The band gap, mean nearest-neighbour distance and surface energy of 10 films with (001) faces that contain chlorine were computed at the PBEsol level with VASP 6.6.1. The table below gives the results.

\begin{tabular}{lrrrrr}
\hline
crystal & crystal structure & film & band gap (eV) & mean nearest-neighbour distance (Å) & surface energy (J/m²) \\
\hline
NaClO4(001) & Cmcm & 3.6 Å & 5.5 & 1.63 & 0.12 \\
KCl(001) & rock salt & 12.5 Å & 5.0 & 3.11 & 0.13 \\
CdBiS2Cl(001) & Pnma & 18.8 Å & 0.9 & 2.57 & 0.48 \\
RbCl(001) & rock salt & 16.4 Å & 4.8 & 3.25 & 0.12 \\
AgCl(001) & rock salt & 8.2 Å & 1.0 & 2.69 & 0.20 \\
CsCl(001) & rock salt & 3.4 Å & 4.5 & 3.45 & 0.11 \\
NaCl(001) & rock salt & 5.6 Å & 5.1 & 2.76 & 0.16 \\
Na5Br2Cl3(001) & C2/m & 12.8 Å & 4.5 & 2.76 & 0.23 \\
NaClO3(001) & P2\_1/m & 6.2 Å & 5.4 & 1.70 & 0.10 \\
CdCl2(001) & Pnnm & 7.8 Å & 2.9 & 2.51 & 0.23 \\
\hline
\end{tabular}

The band gap mostly fell as the surface energy rose across the table. NaCl(001) (surface energy 0.16 J/m², band gap 5.1 eV) and CsCl(001) (surface energy 0.11 J/m², band gap 4.5 eV) did not fit: the crystal with the higher surface energy had the larger band gap.

Across the table, the band gap ranged from 0.9 eV for CdBiS2Cl(001) to 5.5 eV for NaClO4(001). The mean band gap was 5.1 eV for the 4 crystals that contain sodium and 3.2 eV for all other entries.